# Band gap and electron affinity of films that contain sulfur

Here are the band gap and electron affinity I got for 8 films that contain sulfur. All values were calculated in VASP with HSE06.

| crystal | crystal structure | film | band gap (eV) | electron affinity (eV) |
|---|---|---|---|---|
| Mg6Se5S(010) | C2/m | 11.5 Å | 2.142 | 3.4 |
| SrS3(100) | Aea2 | 13.5 Å | 2.239 | 2.8 |
| Ag2GeTeS2(100) | Imm2 | 4.1 Å | 2.407 | 3.5 |
| Cd2SeS(110) | I-42d | 8.4 Å | 2.454 | 4.0 |
| K2S3(100) | Cmc2_1 | 14.3 Å | 2.512 | 2.8 |
| Ba2SrS3(100) | Immm | 11.0 Å | 2.717 | 1.6 |
| MgZn3Cd2S6(10-10) | P31m | 11.7 Å | 3.364 | 3.5 |
| SrAlGaS4(100) | P4/nbm | 11.0 Å | 3.971 | 3.2 |

There was no clear trend between the electron affinity and the band gap in this set. Cd2SeS(110) had the largest electron affinity in the table (4.0 eV), and Ba2SrS3(100) had the smallest electron affinity (1.6 eV).